Band gaps of crystals of space group Cm: Calculated Values

Calculated with PBE+D3(BJ) in Quantum ESPRESSO, the band gaps of 14 crystals of space group Cm are collected in the table below. Unlike the other columns, the mean atomic mass follows directly from the formula.

| crystal | mean atomic mass (u) | band gap (eV) |
|---|---|---|
| Sn2TeSeS2 | 84.69 | 0.0 |
| GaSbTeSe2 | 95.41 | 0.0 |
| Bi3Sb3Te6Se2S | 129.85 | 0.2 |
| Bi2Sb2Se3S3 | 99.46 | 0.2 |
| Sb4SeS5 | 72.63 | 0.2 |
| AlSb2AsP2 | 67.90 | 0.3 |
| Ga3InSe4 | 79.98 | 0.6 |
| Sn2SeS3 | 68.76 | 1.0 |
| GaInSeS | 73.89 | 1.0 |
| Cd2SbPS6 | 56.99 | 1.3 |
| AlAuBr2Cl2 | 75.78 | 1.3 |
| AlCuBr2Cl2 | 53.54 | 1.5 |
| AlAgBr2Cl2 | 60.93 | 2.4 |
| Al2GaBN4 | 23.82 | 2.9 |

Crystals with a higher mean atomic mass mostly have a smaller band gap. AlAuBr2Cl2 and AlSb2AsP2 run against this tendency: AlAuBr2Cl2 has the higher mean atomic mass (75.78 u against 67.90 u), yet its band gap is larger, 1.3 eV against 0.3 eV. Ga3InSe4 is a further exception. Its mean atomic mass is higher than that of Sb4SeS5 (79.98 u against 72.63 u), yet its band gap is larger than that of Sb4SeS5 (0.6 eV against 0.2 eV). Of the crystals listed, 8 contain selenium. Their mean band gap is 0.4 eV, while that of the others is 1.6 eV. Replacing one element by the next heavier one in its group does not shift the band gap steadily: AlCuBr2Cl2 1.5 eV, AlAgBr2Cl2 2.4 eV, AlAuBr2Cl2 1.3 eV.